This table gives calculated values of density and volume per atom for 8 crystals that contain antimony. The calculations were done with PBEsol in VASP 6.6.1. Bear in mind that the mean atomic mass needs no calculation of this kind, since it comes straight from the formula.

```
crystal,structure,density (g/cm³),mean atomic mass (u),volume per atom (Å³)
Li2NbSbO6,Amm2,3.796,32,14.20
YBiSbBrO4,I4/mmm,7.161,70,16.33
Li12Bi3Sb,Pm-3m,4.792,52,18.02
GaBSbAs,P3m1,5.926,69,19.42
Y3Sc3FeSb2,Amm2,5.514,78,23.46
PbSb,P4/mmm,8.954,164,30.50
AlIn3Sb3P,Amm2,5.164,96,30.86
Cs2AgSbI6,P4/mmm,4.998,126,41.76
```

There is a tendency here: the higher the mean atomic mass, the larger the volume per atom. It does not hold for every pair. Not every pair follows this. The volume per atom of YBiSbBrO4 (16.33 Å³) is smaller than that of Li12Bi3Sb (18.02 Å³), even though YBiSbBrO4 has a higher mean atomic mass, 70 u against 52 u. Of the crystals in the table, Cs2AgSbI6 has the largest volume per atom, at 41.76 Å³, and Li2NbSbO6 has the smallest, at 14.20 Å³.